### Crystals that contain silver: density and formation energy

Below you find the density and formation energy of 7 crystals that contain silver. None of these values were measured. They were calculated with TPSS in VASP 6.6.1. Note the mean atomic mass in the table. It depends only on the formula and is not a calculation result.

| crystal | structure | density (g/cm³) | mean atomic mass (u) | formation energy (eV/atom) |
|---|---|---|---|---|
| Mg2AlAgSe4 | I-42m | 4.00 | 62 | -0.97 |
| CsRbAgAuCl6 | F-43m | 4.43 | 74 | -1.02 |
| Cu3Ag | Cu3Au type | 9.61 | 75 | 0.08 |
| CsRbAgBiCl6 | F-43m | 3.85 | 75 | -1.35 |
| ZnAg3 | Cu3Au type | 9.92 | 97 | -0.04 |
| InAg2Au | P3m1 | 11.79 | 132 | -0.01 |
| AgPb3 | Cu3Au type | 11.13 | 182 | 0.09 |

There is a tendency in the table. Crystals with a higher density generally show a higher mean atomic mass. It holds for most crystals, but not necessarily for all. Not every crystal follows this trend. Compare CsRbAgAuCl6 with CsRbAgBiCl6. CsRbAgAuCl6 has the higher density of the two, 4.43 g/cm³ against 3.85 g/cm³. Yet its mean atomic mass is lower, 74 u against 75 u. Density depends on two things. One is the mean atomic mass. The other is the volume per atom. The atoms of CsRbAgBiCl6 are heavier than those of CsRbAgAuCl6. But they also take up more room, 32.27 Å³ against 27.60 Å³. That larger volume is why CsRbAgBiCl6 is the less dense crystal. Let us start with the density. InAg2Au has the highest density in the table, at 11.79 g/cm³. CsRbAgBiCl6 has the lowest, at 3.85 g/cm³.